Computed densities of selected crystals that contain nickel

The table lists the densities of 11 crystals that contain nickel, calculated with SOGGA in VASP. Unlike the other columns, the mean atomic mass is not calculated but taken from the formula.

\begin{tabular}{lrrr}
\hline
crystal & structure & density (g/cm³) & mean atomic mass (u) \\
\hline
CoNiSi2 & P2\_1/m & 6.28 & 43.45 \\
CoNiSi2 & Pmn2\_1 & 6.30 & 43.45 \\
V3Ni & Pm-3n & 7.20 & 52.88 \\
AlGaNi2 & Heusler & 7.61 & 53.52 \\
CoNi3 & Cu3Au type & 9.48 & 58.75 \\
Al4CoNi2Ir & Pmmm & 8.22 & 59.56 \\
NiCu & WC type & 9.49 & 61.12 \\
NiCu & P-3m1 & 9.46 & 61.12 \\
NiCu & P-6m2 & 9.44 & 61.12 \\
TaVNi6 & Pmm2 & 10.75 & 73.01 \\
Mn3Ni7PdPt & Pmmm & 10.50 & 73.10 \\
\hline
\end{tabular}

The density is highest for TaVNi6 (10.75 g/cm³) and lowest for CoNiSi2 (P2_1/m) (6.28 g/cm³). The mean atomic mass and the density tend to increase together: crystals with a higher mean atomic mass mostly have a higher density. The trend is broken by NiCu (P-6m2) and CoNi3. With 61.12 u, NiCu (P-6m2) has a higher mean atomic mass than CoNi3 with 58.75 u, but the density of NiCu (P-6m2) (9.44 g/cm³) is lower than that of CoNi3 (9.48 g/cm³). The density equals the mean atomic mass divided by the volume per atom. With the mass in u and the volume in Å³, the quotient is multiplied by 1.6605 to obtain g/cm³. The mean density is 7.57 g/cm³ for the 4 crystals that contain cobalt and 9.21 g/cm³ for all other crystals in the table.